**Computed band gap and effective electron mass across crystals of three elements**

Using CP2K and PBE+D4, we calculated the band gap and effective electron mass of 9 crystals of three elements, and the table that follows lists them for each crystal. The band gaps from PBE+D4 are usually smaller than measured band gaps.

| crystal | structure | band gap (eV) | electron mass (mₑ) |
|---|---|---|---|
| Zn3CdO4 | Amm2 | 0.37 | 0.1 |
| B3PN2 | Amm2 | 0.73 | 0.2 |
| Mg2PCl | P-6m2 | 0.86 | 0.3 |
| GaBP2 | R3m | 0.38 | 0.3 |
| Ga2SiO5 | Pnma | 3.22 | 0.3 |
| Al2SbAs | Pmn2_1 | 0.93 | 0.4 |
| Li4SeS | R-3m | 3.31 | 0.4 |
| CsRb3H4 | Pm-3m | 2.48 | 0.5 |
| AlPO4 | P6_3mc | 5.60 | 0.6 |

- Of all the crystals here, AlPO4 has the largest band gap (5.60 eV), while Zn3CdO4 has the smallest (0.37 eV).
- As a rule, though not without exceptions, the crystals whose effective electron mass is larger are also those whose band gap is larger.
- Not every pair follows the trend. Compare Al2SbAs and Ga2SiO5: the effective electron mass is 0.4 mₑ for Al2SbAs and 0.3 mₑ for Ga2SiO5, while the band gap is 0.93 eV and 3.22 eV, so here the band gap is smaller for the crystal whose effective electron mass is larger.